Table of effective hole mass and volume per atom for crystals of space group I-4m2

The following 9 crystals of space group I-4m2 were calculated with LDA in VASP 6.6.1, and the table gives their effective hole mass and volume per atom.

```
crystal     hole mass (mₑ)  volume per atom (Å³)
Be4CdTe5              0.31                  23.7
Mg2CdHg2S5            0.33                  23.5
Zn4CdS5               0.34                  19.6
ZrTiO4                2.55                  12.5
ScGa2N3               0.95                  12.0
YScAl2N4              0.44                  10.6
Si4GeC5               0.47                  10.5
TaNbAl2O8             2.10                  10.4
TaAlSi2O8             1.86                   9.6
```

The volume per atom ranges from 9.6 Å³ for TaAlSi2O8 to 23.7 Å³ for Be4CdTe5. There is a tendency for the volume per atom to be smaller in crystals whose effective hole mass is larger, with some exceptions.

The tendency does not hold for ZrTiO4 compared with Si4GeC5. With a larger effective hole mass (2.55 mₑ, against 0.47 mₑ for Si4GeC5), ZrTiO4 has a larger volume per atom, 12.5 Å³ against 10.5 Å³. Averaged over the 3 crystals that contain cadmium, the volume per atom is 22.3 Å³, against 10.9 Å³ for the remaining crystals. Volumes from LDA tend to be slightly smaller than measured ones, so the densities are slightly too high.